# Band gap and mean nearest-neighbour distance computed for a set of single layers that contain sulfur

Each of the 14 single layers that contain sulfur in the table was calculated with PBE in GPAW, and the table gives the resulting band gap and mean nearest-neighbour distance.

```
crystal        band gap (eV)  mean nearest-neighbour distance (Å)
Ta2PdTe2Se3S           0.000                                2.543
ZrPt3SeS7              0.988                                2.420
GaCuSeS                0.000                                2.353
Ga8Se5S3               1.939                                2.428
Ge3SnSe4S4             0.310                                2.517
Mo4Te7S                0.000                                2.682
W2Mo2TeSe6S            1.398                                2.514
Bi4SeS5                1.173                                2.629
Ge2Sn2TeSe3S4          0.000                                2.565
TaNbPdS6               0.000                                2.417
Mo4TeSeS6              1.520                                2.448
TaVSn4Se10S2           0.000                                2.552
Ta2PdTeSe3S2           0.000                                2.511
GeSnS2                 1.461                                2.487
```

Sorting the crystals by mean nearest-neighbour distance does not bring any clear order into their band gaps. With mean nearest-neighbour distances of 2.517 Å and 2.514 Å, Ge3SnSe4S4 and W2Mo2TeSe6S are almost alike in this respect, but the band gap is 0.310 eV for Ge3SnSe4S4 and 1.398 eV for W2Mo2TeSe6S. Of all the entries, Mo4Te7S reaches the largest mean nearest-neighbour distance and GaCuSeS the smallest, with 2.682 Å and 2.353 Å respectively.